Below are 17 crystals that contain iridium with their density and mean nearest-neighbour distance, as calculated in MACE 0.3.16 with MACE-MPA-0. The mean atomic mass is not a calculated result. It follows directly from the formula.

```
crystal	mean atomic mass (u)	density (g/cm³)	mean nearest-neighbour distance (Å)
TaCuIr3W (R3m)	167	18.39	2.58
Ir8SiGe3 (Pmm2)	149	17.10	2.48
NiIr (Fd-3m)	125	16.01	2.64
Rh2Ir (CdI2 type)	133	15.51	2.71
MnIr (P4/mmm)	124	15.03	2.65
YIr2 (cubic Laves)	158	14.41	2.84
IrGe (Pnma)	132	13.80	2.49
Pt3IrSi2Ge2 (Pm)	122	12.88	2.47
Co3IrRu (I4mm)	94	12.57	2.53
NiIr3Si4 (R3)	93	12.07	2.43
Nb2Co5Ir (Amm2)	84	10.95	2.53
Nb4Cu3Ir (P4/mmm)	94	10.22	2.78
IrSn4 (Ccce)	133	9.38	2.77
Co3IrSi4 (R3)	60	8.71	2.34
Co3IrSi4 (Pm)	60	8.05	2.30
SrCd2IrO6 (Fm-3m)	60	6.42	2.17
CaIrSi3 (I4mm)	63	5.99	2.51
```

TaCuIr3W comes out with the highest density, at 18.39 g/cm³, while CaIrSi3 has the lowest density, at 5.99 g/cm³. There is a rough trend that the density is higher where the mean atomic mass is higher.

The trend breaks for IrSn4 and Pt3IrSi2Ge2. IrSn4 has a mean atomic mass of 133 u and Pt3IrSi2Ge2 one of 122 u, yet the density is 9.38 g/cm³ for IrSn4 and 12.88 g/cm³ for Pt3IrSi2Ge2, so lower for IrSn4. IrSn4 has the heavier atoms, yet it is still the less dense crystal. That comes down to volume: each atom in IrSn4 takes up 23.610 Å³, while in Pt3IrSi2Ge2 it takes up 15.780 Å³.

Not every crystal in this list is necessarily one that can be made, since calculations of this kind don't show that, and some exist only on paper.